### Data brief: density of states near the Fermi level and work function of films that contain niobium

For each of 18 films that contain niobium, the table gives the density of states near the Fermi level and work function as calculated with LDA in VASP. The crystal structures had been relaxed beforehand with PBE.

| crystal | crystal structure | film | DOS within 0.2 eV of the Fermi level (states/eV per atom) | work function (eV) |
|---|---|---|---|---|
| NbPS(001) | Immm | 12.0 Å | 0.32 | 5.386 |
| TiNbO4(100) | Cmmm | 13.4 Å | 0.50 | 5.199 |
| NbW(010) | Cmmm | 18.2 Å | 0.75 | 4.876 |
| Nb2AsP(010) | Imm2 | 6.9 Å | 0.61 | 4.856 |
| NbWMo2(010) | Cmm2 | 9.1 Å | 0.82 | 4.841 |
| NbMo(010) | Cmmm | 9.1 Å | 0.99 | 4.735 |
| HfNbO4(001) | P2_1/c | 5.3 Å | 0.43 | 4.697 |
| Nb3Te4(0001) | P6_3/m | 9.1 Å | 0.88 | 4.697 |
| Nb3W2Mo(11-20) | P3m1 | 4.6 Å | 1.23 | 4.673 |
| Ta2NbGe6(001) | C222 | 20.4 Å | 0.57 | 4.665 |
| NbPdSi(001) | Pnma | 15.0 Å | 0.70 | 4.492 |
| Ti2Nb5(110) | C2/m | 13.5 Å | 1.56 | 4.374 |
| NbP(11-20) | WC type | 6.7 Å | 0.68 | 4.347 |
| TaNb2N3(10-10) | – | 8 Å, Ta at the surface | 0.49 | 4.203 |
| Zr2NbN3(10-10) | – | 8 Å, Nb at the surface | 0.43 | 3.817 |
| NbNiSi(101) | P4_2/mmc | 13.2 Å | 0.93 | 3.777 |
| NbC(001) | rock salt | 4.5 Å | 0.36 | 3.718 |
| Nb2C(10-10) | CdI2 type | 10.9 Å | 0.72 | 3.532 |

Values of density of states near the Fermi level range from 0.32 states/eV per atom for NbPS(001) to 1.56 states/eV per atom for Ti2Nb5(110). Sorting by density of states near the Fermi level does not bring the work function into any clear order. Crystals that contain molybdenum (3 in the table) average 1.01 states/eV per atom in density of states near the Fermi level, and the rest 0.66 states/eV per atom.